### Results for films with (001) faces: work function and density of states near the Fermi level

This table gives the work function and density of states near the Fermi level of 7 films with (001) faces. The values are results of calculations with vdW-DF in SIESTA 5.4.2. The crystal structures had been relaxed beforehand with PBEsol.

```
crystal       crystal structure                     film  work function (eV)  DOS within 0.2 eV of the Fermi level (states/eV per atom)
TiN(001)              rock salt                    8.4 Å                2.68                                                      0.525
PdSi(001)                  Pmmn                   20.0 Å                3.95                                                      0.205
AlMoB(001)                 Cmcm                    7.7 Å                4.16                                                      0.503
NbWSi(001)                    –  10 Å, Si at the surface                4.60                                                      0.599
CoCuTe4(001)             P2_1/c                    6.3 Å                4.67                                                      0.620
Ni2Pd(001)                 C2/c                   10.5 Å                4.97                                                      1.635
Ir(001)                       –  10 Å, Ir at the surface                5.12                                                      1.031
```

A trend is visible. Crystals with a larger work function mostly show a higher density of states near the Fermi level. Not every pair follows this. PdSi(001) has a work function of 3.95 eV, and TiN(001) one of 2.68 eV. The density of states near the Fermi level of PdSi(001) is lower, however, at 0.205 states/eV per atom compared with 0.525 states/eV per atom.